Computed maximum atomic spin moment and gap between filled and empty levels across fluorine-doped crystals that contain oxygen

For 11 fluorine-doped crystals that contain oxygen, the maximum atomic spin moment and gap between filled and empty levels were calculated with PBEsol using VASP, and the results are collected in the following table.

```
crystal    crystal structure                                                            defect  max. spin moment of an atom (μB)  gap between filled and empty levels (eV)
ThO2                  I4/mmm  F-doped, −2% biaxial strain in the (001) plane, cell of 24 atoms                              0.07                                      0.00
ZnHgSeSO8                 Pm                                         F-doped, cell of 24 atoms                              0.17                                      0.00
Sr2GeO4                 Ama2                                         F-doped, cell of 42 atoms                              0.22                                      0.63
CsHSO4                P2_1/c                                         F-doped, cell of 28 atoms                              0.22                                      1.11
Li3AsO4               Pmn2_1                                         F-doped, cell of 32 atoms                              0.25                                      0.60
Rb3NbO8                I-42m                                         F-doped, cell of 24 atoms                              0.26                                      0.64
ZrHf3O8                 Amm2                                         F-doped, cell of 24 atoms                              0.28                                      0.00
SiGeN2O                   Cc                                         F-doped, cell of 30 atoms                              0.33                                      0.55
SiGeO4                  P2_1                                         F-doped, cell of 24 atoms                              0.34                                      0.76
InAgSe2O8               C2/m                                         F-doped, cell of 48 atoms                              0.35                                      0.00
V2Mn2O7                 C2/m                                         F-doped, cell of 33 atoms                              4.19                                      0.00
```

Judging from these values, maximum atomic spin moment and gap between filled and empty levels are not related in any evident manner.